Using CP2K 2026.2 with LDA, the density and band gap were computed for 7 crystals of three elements. The table below summarises the results. Unlike the other columns, the mean atomic mass was taken from the formula rather than calculated.

\begin{tabular}{lrrr}
\hline
crystal & density (g/cm³) & mean atomic mass (u) & band gap (eV) \\
\hline
InB7N8 (Amm2) & 3.2 & 18.91 & 0.202 \\
CaClF (P4/nmm) & 3.3 & 31.51 & 5.632 \\
Ga4AsP3 (R3m) & 4.6 & 55.84 & 1.180 \\
Sc3InN4 (I4/mmm) & 5.6 & 38.21 & 0.409 \\
ZrSiGe (F222) & 6.4 & 63.98 & 0.000 \\
Cd4SeS3 (Pm-3m) & 6.4 & 78.10 & 0.000 \\
Y2ZnHg (Heusler) & 8.2 & 110.95 & 0.000 \\
\hline
\end{tabular}

The density and the band gap generally moved in opposite directions: a higher density mostly went with a smaller band gap. One exception was Ga4AsP3, whose density of 4.6 g/cm³ was higher than the 3.2 g/cm³ of InB7N8, while its band gap, 1.180 eV, was larger than that of InB7N8, 0.202 eV.